Computed electron affinity, band gap and ionisation energy across sheets that contain tungsten

The table below lists the electron affinity, band gap and ionisation energy of 6 sheets that contain tungsten, all calculated with r2SCAN+rVV10 in VASP 6.6.1. The crystal structures had been relaxed with rev-vdW-DF2 before these calculations.

```
crystal                     form  electron affinity (eV)  band gap (eV)  ionisation energy (eV)
WTe2                    3 layers                     3.7           1.05                   4.784
WMoTe4                  2 layers                     3.8           1.07                   4.900
WS2                     5 layers                     4.1           1.21                   5.354
WTeSe               single layer                     3.7           1.30                   4.997
WMoSe4              single layer                     3.8           1.62                   5.433
WSe2     turned 180°, Se over Se                     3.7           1.63                   5.316
```

Of all crystals in the table, WSe2 has the largest band gap (1.63 eV) and WTe2 the smallest band gap (1.05 eV). On the whole, the ionisation energy and the band gap go up together: a higher ionisation energy tends to come with a larger band gap. WS2 and WTeSe go the other way. Although the ionisation energy of WS2 (5.354 eV) is higher than that of WTeSe (4.997 eV), the band gap of WS2 (1.21 eV) is smaller than that of WTeSe (1.30 eV).